## Calculated maximum atomic spin moment, Young's modulus and minimum optical phonon frequency for crystals that contain fluorine

The table lists maximum atomic spin moment, Young's modulus and minimum optical phonon frequency for 8 crystals that contain fluorine. All values were calculated with PBEsol in the unnamed plane-wave code.

```
crystal           max. spin moment of an atom (μB)  Young's modulus (GPa)  min. optical phonon at Γ (cm⁻¹)
MnZnF6 (Fm-3m)                               2.477                   96.1                            -71.2
SrMnF6 (Fm-3m)                               2.474                   53.2                            -26.8
Na2AlNiF7 (Imma)                             1.649                   97.5                             19.9
MnCoF4 (Cmmm)                                4.161                   81.4                             57.4
Na3CrF6 (P-31c)                              2.342                   46.6                             64.8
NiF2 (rutile)                                1.562                  113.9                             69.6
MnCoF6 (R-3)                                 2.571                   75.0                            103.9
MnNiF6 (R-3)                                 2.582                   86.3                            127.6
```

For minimum optical phonon frequency, the top value is 127.6 cm⁻¹, for MnNiF6. The bottom value is -71.2 cm⁻¹, for MnZnF6. In this table, maximum atomic spin moment and minimum optical phonon frequency show no clear relation.

A negative value in this table stands for an imaginary phonon frequency. It means the structure is not stable in this form.